**Computed gap between filled and empty levels and maximum atomic spin moment for silicon vacancies**

For 12 silicon vacancies, the gap between filled and empty levels and maximum atomic spin moment were calculated with HSE06 in VASP and are given in the table. Before these calculations, the structures were relaxed with PBE.

| crystal | crystal structure | defect | gap between filled and empty levels (eV) | max. spin moment of an atom (μB) |
|---|---|---|---|---|
| Si3GeO8 | C2 | Si vacancy (site 2 of 2), cell of 23 atoms | 1.5 | 0.823 |
| Si3N4 | P6_3/m | Si vacancy, cell of 27 atoms | 0.0 | 0.777 |
| TiSiO4 | P-6m2 | Si vacancy, cell of 35 atoms | 0.9 | 0.765 |
| Si2GeSnO8 | Cmmm | Si vacancy, cell of 23 atoms | 0.5 | 0.700 |
| ZrHfSi2O8 | I-4 | Si vacancy (site 1 of 2), cell of 23 atoms | 2.6 | 0.694 |
| SnSiO4 | Cmmm | Si vacancy, cell of 23 atoms | 0.1 | 0.670 |
| SiGeO4 | P2/c | Si vacancy, cell of 23 atoms | 0.4 | 0.666 |
| Si3Ge3N8 | Pm | Si vacancy (site 1 of 3), cell of 27 atoms | 1.1 | 0.627 |
| Si5GeN8 | I-4 | Si vacancy (site 1 of 2), cell of 27 atoms | 1.5 | 0.553 |
| HfSi3O8 | P2 | Si vacancy (site 3 of 3), cell of 23 atoms | 0.4 | 0.553 |
| Si2GeN4 | I-42d | Si vacancy, cell of 27 atoms | 1.5 | 0.552 |
| SiC7 | P-42m | Si vacancy, +0.8% biaxial strain in the (001) plane, cell of 31 atoms | 0.0 | 0.285 |

The maximum atomic spin moment and the gap between filled and empty levels appear unrelated across these crystals. The Si vacancy in Si2GeSnO8 and the Si vacancy in ZrHfSi2O8 have nearly the same maximum atomic spin moment (0.700 μB and 0.694 μB) but clearly different gaps between filled and empty levels (0.5 eV and 2.6 eV).